Calculated values of mean nearest-neighbour distance and transverse speed of sound are given below for 10 crystals that contain tin. All were obtained with rigid-ion Morse using LAMMPS 22 Jul 2025.

```
crystal              mean nearest-neighbour distance (Å)  transverse speed of sound (km/s)
Ba3ZrSn2O9 (P4/mmm)                               2.2382                               3.8
Ba3SrSn4O12 (Im-3m)                               2.2251                               3.6
Sr2ZrSnO6 (P4/mmm)                                2.2140                               4.1
SrCaSn2O6 (Fm-3m)                                 2.1885                               4.0
SrZnSn2O6 (P4/mmm)                                2.1798                               3.8
BaSnO3 (R-3)                                      2.1579                               2.7
GeSnO4 (Pmmm)                                     1.9356                               4.4
Zn4SiGeSn2O12 (R3)                                1.9144                               3.9
SiGe2SnO8 (Imm2)                                  1.8712                               3.6
Al2SnO5 (Cmcm)                                    1.8358                               4.2
```

The transverse speed of sound ranges from 2.7 km/s for BaSnO3 to 4.4 km/s for GeSnO4. No systematic connection is found between the mean nearest-neighbour distance and the transverse speed of sound of the crystals listed. A mean transverse speed of sound of 3.4 km/s is found for the 3 crystals that contain barium, compared with 4.0 km/s for the remainder.